**Point defects in crystals that contain magnesium: calculated gap between filled and empty levels and maximum atomic spin moment**

We computed the gap between filled and empty levels and maximum atomic spin moment of 9 point defects in crystals that contain magnesium with HSEsol in the unnamed plane-wave code. The values are listed below. The geometries entering these calculations come from a prior relaxation with PBE.

| crystal | crystal structure | defect | gap between filled and empty levels (eV) | max. spin moment of an atom (μB) |
|---|---|---|---|---|
| Mg3Zn2O5 | R-3m | Cu-doped, cell of 40 atoms | 0.0 | 0.628 |
| MgZn3O4 | I222 | N-doped, −1.5% biaxial strain in the (100) plane, cell of 32 atoms | 1.4 | 0.575 |
| Mg2TiO4 | spinel | Mg vacancy, cell of 27 atoms | 0.4 | 0.400 |
| MgZn2HgTe4 | P-4m2 | V-doped, cell of 32 atoms | 0.6 | 2.525 |
| MgTiO3 | R-3 | Sb-doped, cell of 40 atoms | 0.0 | 0.126 |
| MgNiO2 | C2/m | Ni vacancy (site 2 of 2), cell of 23 atoms | 0.7 | 1.691 |
| MgHfSi2O7 | C2 | Al-doped, cell of 33 atoms | 1.7 | 0.386 |
| MgZn4CdO6 | Cm | Zn vacancy (site 3 of 4), cell of 35 atoms | 0.0 | 0.494 |
| Ca2Mg4AsN3 | Cm | As vacancy, cell of 49 atoms | 0.3 | 0.041 |

We find no clear connection between the gap between filled and empty levels and the maximum atomic spin moment for these crystals. Of all entries, V-doped MgZn2HgTe4 shows the largest maximum atomic spin moment, at 2.525 μB, while the As vacancy in Ca2Mg4AsN3 shows the smallest maximum atomic spin moment, at 0.041 μB.